Calculated distance to the site's neighbours, substitution energy and change in volume per atom for point defects in crystals that contain zinc

This brief covers 6 point defects in crystals that contain zinc. Their distance to the site's neighbours, substitution energy and change in volume per atom were calculated with PET-OMat-S, run in UPET.

| crystal | crystal structure | defect | mean distance to neighbours (Å) | substitution energy (eV) | change in volume (%) |
|---|---|---|---|---|---|
| ZnCd5Se2S4 | Cm | Cl-doped, cell of 24 atoms | 2.81 | 0.013 | 2.08 |
| ZnO | zinc blende | In-doped, cell of 32 atoms | 2.12 | 0.805 | 2.64 |
| MgZnCd2S2O2 | Amm2 | Cl-doped, cell of 32 atoms | 2.44 | −0.081 | 1.81 |
| ZnAg2 | I4/mmm | Li-doped, cell of 27 atoms | 2.83 | −0.526 | −0.25 |
| ZnAl3 | Cu3Au type | Cu-doped, cell of 32 atoms | 2.79 | −0.220 | −1.20 |
| ZnAl2 | P-3m1 | Cd-doped, cell of 24 atoms | 2.91 | 0.610 | 2.04 |

- Values of change in volume per atom range from −1.20 % for Cu-doped ZnAl3 to 2.64 % for In-doped ZnO.
- The change in volume per atom and the substitution energy broadly move together: crystals with a larger change in volume per atom generally have a higher substitution energy.
- Cl-doped ZnCd5Se2S4 and Cd-doped ZnAl2 run against this: Cl-doped ZnCd5Se2S4 has the larger change in volume per atom (2.08 % against 2.04 %), yet its substitution energy is lower, 0.013 eV against 0.610 eV.

The defects are neutral, and their energies are for atoms exchanged with the pure elements.